Calculated band gap and mean nearest-neighbour distance of crystals of space group C2

Using GPAW 26.7.0 with PBEsol, the band gap and mean nearest-neighbour distance were calculated for 9 crystals of space group C2, and the results are gathered in the table.

\begin{tabular}{lrr}
\hline
crystal & band gap (eV) & mean nearest-neighbour distance (Å) \\
\hline
Ta2NbSi3Ge3 & 0.00 & 2.60 \\
LiAgP2Te6 & 0.00 & 2.58 \\
Nb6As5P & 0.00 & 2.57 \\
W2MoSi4Ge2 & 0.00 & 2.57 \\
Te8S & 0.16 & 2.77 \\
GePb2O6 & 0.35 & 1.94 \\
Ga2Cu2SeS3 & 0.56 & 2.30 \\
BiSbS3 & 0.71 & 2.56 \\
AuAsP2O7 & 2.03 & 1.65 \\
\hline
\end{tabular}

Among these crystals, Te8S has the largest mean nearest-neighbour distance at 2.77 Å, while AuAsP2O7 has the smallest at 1.65 Å. The mean nearest-neighbour distance and the band gap tend to run counter to each other, with a larger mean nearest-neighbour distance generally accompanied by a smaller band gap. Te8S does not fit this tendency: its mean nearest-neighbour distance is larger than that of Nb6As5P (2.77 Å against 2.57 Å), yet its band gap is larger (0.16 eV against 0.00 eV).